Here we compare maximum gap near the Fermi level, outward shift of the neighbours and defect formation energy for 10 point defects in crystals that contain lanthanum. The values come from calculations with PBE, run in the unnamed plane-wave code.

```
crystal     crystal structure                                              defect  max. gap near the Fermi level (eV)  mean outward shift of neighbours (Å)  defect formation energy (eV)
La2AlFeO6                 R-3                        Al vacancy, cell of 39 atoms                                0.41                                 0.210                          6.03
LaCuO2                   R-3m                 La-on-Cu antisite, cell of 32 atoms                                1.53                                 0.335                          0.09
LaScTa2O8                  Cm           O vacancy (site 4 of 8), cell of 23 atoms                                2.42                                -0.241                          6.33
LaYGeO5                    Pc          Ge vacancy (site 1 of 2), cell of 31 atoms                                2.59                                 0.358                          8.76
La4MgS6O               P6_3mc  Mg-on-La antisite (10-fold site), cell of 24 atoms                                2.59                                -0.311                          4.24
LaHf2AgO6              Pmn2_1                        Ag vacancy, cell of 39 atoms                                3.02                                 0.076                          0.65
La2Lu2Y2O9               P3m1    Lu-on-Y antisite (site 1 of 2), cell of 45 atoms                                3.50                                -0.050                          0.29
Ba2LaTaO6                 R-3                        Ba vacancy, cell of 29 atoms                                3.80                                 0.207                          8.04
LaSc2GaO6                  R3          Sc vacancy (site 2 of 2), cell of 39 atoms                                4.06                                 0.278                         12.53
LaYAl2O6                 Imm2                  Y-on-La antisite, cell of 60 atoms                                4.23                                -0.041                         -0.03
```

In this table, outward shift of the neighbours and maximum gap near the Fermi level show no clear relation. Compare the Al vacancy in La2AlFeO6 with the Ba vacancy in Ba2LaTaO6. Their outward shift of the neighbours values, 0.210 Å and 0.207 Å, nearly match. Their maximum gap near the Fermi level values, 0.41 eV and 3.80 eV, clearly do not. Of all the crystals here, the Y-on-La antisite in LaYAl2O6 has the largest maximum gap near the Fermi level. Its value is 4.23 eV. The smallest maximum gap near the Fermi level is that of the Al vacancy in La2AlFeO6, 0.41 eV.

Each defect is neutral. The energies count atoms as exchanged with the pure elements.